# Calculated formation energy, Young's modulus and elastic constant C33 for crystals of space group R-3m

We calculated the formation energy, Young's modulus and elastic constant C33 of 15 crystals of space group R-3m with PBEsol, using the unnamed code, and collected the results in the table below.

<table>
<tr><th>crystal</th><th>formation energy (eV/atom)</th><th>Young's modulus (GPa)</th><th>C33 (GPa)</th></tr>
<tr><td>ThGa2C</td><td>0.1252</td><td>104.0</td><td>114</td></tr>
<tr><td>TiNbAl2Ru4</td><td>-0.6959</td><td>284.9</td><td>384</td></tr>
<tr><td>YSc4N5</td><td>-1.9903</td><td>365.5</td><td>416</td></tr>
<tr><td>Ti2Ni3S2</td><td>-0.5341</td><td>159.6</td><td>287</td></tr>
<tr><td>AgSnBi</td><td>0.0609</td><td>39.7</td><td>65</td></tr>
<tr><td>Y4InAgHg2</td><td>-0.5255</td><td>72.4</td><td>123</td></tr>
<tr><td>Ti3Co4Rh</td><td>-0.4120</td><td>163.7</td><td>332</td></tr>
<tr><td>K4BrCl3</td><td>-1.9613</td><td>24.1</td><td>26</td></tr>
<tr><td>Pb6As3P</td><td>0.1911</td><td>29.4</td><td>64</td></tr>
<tr><td>Sc2GaIn2N5</td><td>-0.7498</td><td>257.3</td><td>380</td></tr>
<tr><td>LiNiO2</td><td>-1.1052</td><td>101.5</td><td>201</td></tr>
<tr><td>K4PdPt</td><td>0.1744</td><td>17.9</td><td>22</td></tr>
<tr><td>CuScO2</td><td>-2.4143</td><td>128.0</td><td>393</td></tr>
<tr><td>TiAlC2</td><td>-0.1331</td><td>260.9</td><td>334</td></tr>
<tr><td>LiInTe2</td><td>-0.5148</td><td>51.4</td><td>45</td></tr>
</table>

The highest elastic constant C33 in the table was found for YSc4N5, at 416 GPa, and the lowest for K4PdPt, at 22 GPa. Across the table, the elastic constant C33 and the Young's modulus mostly increased together. One deviation concerned CuScO2 and TiAlC2. Although CuScO2 had the higher elastic constant C33, with 393 GPa against 334 GPa, its Young's modulus (128.0 GPa) was lower than that of TiAlC2 (260.9 GPa). A mean elastic constant C33 of 396 GPa was found for the 3 crystals that contain scandium, and one of 166 GPa for the rest.